Using SIESTA with BLYP, the Fermi velocity, density of states near the Fermi level and Poisson's ratio were calculated for 7 crystals of two elements, and the results are collected in the table below. It should be said that the mean atomic mass is taken from the formula and not from the calculations.

```
crystal,mean Fermi velocity (×10⁵ m/s),mean atomic mass (u),DOS within 0.2 eV of the Fermi level (states/eV per atom),Poisson's ratio
LiMg (CsCl type),8.980,15.6,0.41,0.22
TiN (rock salt),6.567,30.9,0.46,0.23
AlNi (CsCl type),7.058,42.8,0.42,0.32
NiSi (NiAs type),6.788,43.4,0.47,0.36
ZrN (rock salt),9.717,52.6,0.36,0.25
VIr (P4/mmm),4.129,121.6,1.19,0.32
YAu (CsCl type),6.232,142.9,0.58,0.34
```

There is a general tendency for the Poisson's ratio and the mean atomic mass to rise together, so a higher Poisson's ratio usually comes with a higher mean atomic mass. NiSi departs from this tendency: its Poisson's ratio is higher than that of VIr (0.36 against 0.32), yet its mean atomic mass is lower (43.4 u against 121.6 u). Of the crystals in the table, NiSi has the highest Poisson's ratio, at 0.36, and LiMg has the lowest Poisson's ratio, at 0.22.